Density of states near the Fermi level, formation energy and volume per atom of crystals that contain cadmium

This entry covers 10 crystals that contain cadmium. Their density of states near the Fermi level, formation energy and volume per atom come from PBEsol calculations run in the unnamed code.

| crystal | structure | DOS within 0.2 eV of the Fermi level (states/eV per atom) | formation energy (eV/atom) | volume per atom (Å³) |
|---|---|---|---|---|
| CdCu2HgS4 | P3m1 | 0.52 | -0.247 | 20.46 |
| LiCd3 | Cu3Au type | 0.34 | -0.163 | 19.31 |
| CdAg5Ge2 | Pmm2 | 0.27 | 0.055 | 17.29 |
| Al2CdAg5 | Pmm2 | 0.26 | -0.086 | 16.65 |
| Ti2CdSi | Pmmm | 0.91 | -0.310 | 15.97 |
| CdPd5Se | P4/mmm | 0.28 | -0.301 | 15.94 |
| SrCd2O3 | Cmmm | 0.14 | -1.450 | 15.91 |
| SrCdOsO4 | I4mm | 0.38 | -1.461 | 13.16 |
| SrCdRuO4 | I4mm | 0.45 | -1.503 | 12.79 |
| V3CdN | Pm-3m | 1.43 | -0.468 | 12.45 |

CdCu2HgS4 has the largest volume per atom in the table, at 20.46 Å³, and V3CdN the smallest, at 12.45 Å³. In general, where the volume per atom is larger, the formation energy is higher too, with some exceptions. CdCu2HgS4 does not fit this tendency. Its volume per atom is larger than that of CdAg5Ge2 (20.46 Å³ against 17.29 Å³), yet its formation energy is lower (-0.247 eV/atom against 0.055 eV/atom). Take Ti2CdSi and SrCd2O3: their volume per atom hardly differs (15.97 Å³ versus 15.91 Å³), yet their formation energy is -0.310 eV/atom and -1.450 eV/atom. The 3 crystals that contain oxygen have a mean volume per atom of 13.95 Å³, the others one of 16.87 Å³.